**Crystals that contain oxygen: maximum zone-centre phonon frequency without LO shift and band gap**

Here are calculated maximum zone-centre phonon frequency without LO shift and band gap for 9 crystals that contain oxygen. The calculations were done with PBEsol in VASP 6.6.1.

\begin{tabular}{lrr}
\hline
crystal & max. phonon at Γ, no LO shift (cm⁻¹) & band gap (eV) \\
\hline
LiAlO2 (Pna2\_1) & 806.09 & 4.9 \\
BaMoO3 (cubic perovskite) & 560.94 & 0.0 \\
KGaSiO4 (P6\_3) & 1078.88 & 4.0 \\
Ga2Cd3O6 (R3m) & 564.38 & 0.0 \\
Ba2PdO3 (Immm) & 539.57 & 0.0 \\
Mg6TeSO12 (R-3) & 799.02 & 2.8 \\
CuPb2BrO2 (R-3m) & 638.29 & 1.6 \\
Y2InCu3O6 (C2/m) & 664.61 & 1.9 \\
LaYAl2O6 (I-42m) & 760.44 & 3.6 \\
\hline
\end{tabular}

LiAlO2 and Mg6TeSO12 are close in maximum zone-centre phonon frequency without LO shift, at 806.09 cm⁻¹ and 799.02 cm⁻¹, yet their band gaps are 4.9 eV and 2.8 eV. I see a general tendency for a higher maximum zone-centre phonon frequency without LO shift to go with a larger band gap. One exception is KGaSiO4: its maximum zone-centre phonon frequency without LO shift is higher than that of LiAlO2 (1078.88 cm⁻¹ against 806.09 cm⁻¹), yet its band gap is smaller (4.0 eV against 4.9 eV).